**The density and volume per atom of crystals of space group Fm-3m from calculation**

The calculations used PBE as implemented in VASP. They were carried out for 9 crystals of space group Fm-3m. The table gives the resulting density and volume per atom. Mean atomic masses come from the formulas alone. No calculation was needed for them.

```
crystal     density (g/cm³)  mean atomic mass (u)  volume per atom (Å³)
YbTi3                  6.70                 79.16                  19.6
Cs2ZnSbCl6             3.61                 66.57                  30.6
Li6Tl2B                4.83                 51.25                  17.6
MoP3                   5.75                 47.22                  13.6
Ti3Al                  4.24                 42.65                  16.7
Sc3C                   3.65                 36.72                  16.7
TiAl3                  3.27                 32.20                  16.4
Al3C                   2.69                 23.24                  14.3
Mg8O7                  3.28                 20.43                  10.3
```

In most pairs of crystals, the one with the higher density also has the higher mean atomic mass. Compare MoP3 with Cs2ZnSbCl6. MoP3 has the higher density of the two, 5.75 g/cm³ against 3.61 g/cm³. Its mean atomic mass is still lower, 47.22 u against 66.57 u. This pair is an exception. The heavier atoms of Cs2ZnSbCl6 would raise its density. Their larger volume lowers it more. The volumes per atom are 30.6 Å³ for Cs2ZnSbCl6 and 13.6 Å³ for MoP3. This accounts for Cs2ZnSbCl6 being the less dense crystal. YbTi3 has the highest density of the table, 6.70 g/cm³. Al3C has the lowest, 2.69 g/cm³. The density is almost equal for Cs2ZnSbCl6 and Sc3C, at 3.61 g/cm³ and 3.65 g/cm³. The mean atomic mass is not. It is 66.57 u for Cs2ZnSbCl6 and 36.72 u for Sc3C.